Results for crystals of space group P4mm: bulk modulus and elastic constant C11

The bulk modulus and elastic constant C11 of 7 crystals of space group P4mm were computed with SevenNet-l3i5. SevenNet was used for all runs, and the table shows the results.

| crystal | bulk modulus (GPa) | C11 (GPa) |
|---|---|---|
| TiPbTeO2 | 68 | 130 |
| Cu8Sb3As | 90 | 120 |
| Hf2V2SiGe | 148 | 179 |
| PdPt2Si3 | 183 | 178 |
| NbCr2MoN2 | 189 | 305 |
| Mn3GaCo3Sn | 191 | 269 |
| VWSi3Ge | 209 | 280 |

In general, a higher bulk modulus goes with a higher elastic constant C11. An exception to the trend: Cu8Sb3As has a higher bulk modulus than TiPbTeO2 (90 GPa against 68 GPa), but a lower elastic constant C11 (120 GPa against 130 GPa).